For 17 crystals of four elements, the transverse speed of sound and mean nearest-neighbour distance were calculated with PET-OMat-S, using UPET, and the results are collected in the following table.

```
crystal	structure	transverse speed of sound (km/s)	mean nearest-neighbour distance (Å)
Mg4SiGeO8	P3m1	4.055	1.82
ZnBeGe2N4	I-4	4.587	1.85
Y2Al3GaN6	P1	4.104	1.97
AlCd2AgO4	I-42m	1.977	1.97
ScAlIn2N4	Pm	3.443	2.02
Sr2VSbO6	Amm2	2.660	2.02
KHf2FeO6	Pmmm	2.981	2.07
CrMo3CN3	Pm	4.643	2.12
TaNb2W5C6	Pm	3.060	2.16
VCu3Se3S	R3m	2.081	2.30
In4SbAsP2	Pmm2	2.258	2.65
Zn5Cd2Te6S	R3m	1.809	2.65
Al2CuAgTe4	I-4	1.901	2.65
CsRbLa2Si8	C2	2.345	2.69
LiLaPbP2	Pmmm	1.715	2.73
Al2GaIn2Sb5	Cm	2.177	2.73
Cd4HgTe4Se	R3m	1.532	2.81
```

As a rule, though not without exceptions, the mean nearest-neighbour distance is smaller for those crystals whose transverse speed of sound is higher. Exceptions do occur. For TaNb2W5C6, a transverse speed of sound of 3.060 km/s is found together with a mean nearest-neighbour distance of 2.16 Å, and for AlCd2AgO4, a transverse speed of sound of 1.977 km/s together with a mean nearest-neighbour distance of 1.97 Å. Thus TaNb2W5C6 has the higher transverse speed of sound, but its mean nearest-neighbour distance is larger. The mean nearest-neighbour distance ranges from 1.82 Å for Mg4SiGeO8 to 2.81 Å for Cd4HgTe4Se.